### Comparing density, elastic constant C11 and Young's modulus across crystals of three elements

All of the numbers in the following table come from calculations with r2SCAN+rVV10, run in the unnamed code. They give the density, elastic constant C11 and Young's modulus of 15 crystals of three elements.

| crystal | structure | density (g/cm³) | C11 (GPa) | Young's modulus (GPa) |
|---|---|---|---|---|
| MnGa2S4 | P-3m1 | 3.72 | 116 | 61 |
| CaTiO3 | cubic perovskite | 3.98 | 383 | 297 |
| NiH2O2 | P-3m1 | 4.11 | 190 | 114 |
| Ga2SeS | P-3m1 | 4.51 | 113 | 53 |
| Ga2In3P5 | I-4m2 | 4.57 | 139 | 104 |
| MgCoO3 | R-3 | 4.72 | 352 | 248 |
| Sc2Te2Se | R-3m | 5.13 | 89 | 55 |
| CaPb3I8 | P-3m1 | 5.54 | 30 | 19 |
| Hf2SeS3 | P3m1 | 6.39 | 145 | 64 |
| TaCu3Se4 | P-43m | 6.46 | 86 | 64 |
| TaCu3Te4 | P-43m | 7.13 | 70 | 62 |
| InAgO2 | R-3m | 7.26 | 186 | 84 |
| CsAuO | I4/mmm | 7.35 | 51 | 30 |
| Bi2Te2Se | R-3m | 7.58 | 76 | 47 |
| ReTeS | R3m | 9.12 | 116 | 51 |

If we sort the table by elastic constant C11, CaTiO3 comes out on top with 383 GPa, and CaPb3I8 sits at the bottom with 30 GPa. As a rule of thumb for this table, a higher Young's modulus mostly comes with a higher elastic constant C11, even if not every pair of crystals follows it. We should not expect the rule to hold for every pair. For TaCu3Te4 and ReTeS, the Young's modulus values are 62 GPa and 51 GPa, so TaCu3Te4 has the higher one, but the elastic constant C11 values are 70 GPa and 116 GPa, and the elastic constant C11 of TaCu3Te4 is lower. Among the crystals listed, 5 contain oxygen. Their elastic constant C11 averages 232 GPa, compared with 98 GPa for the others.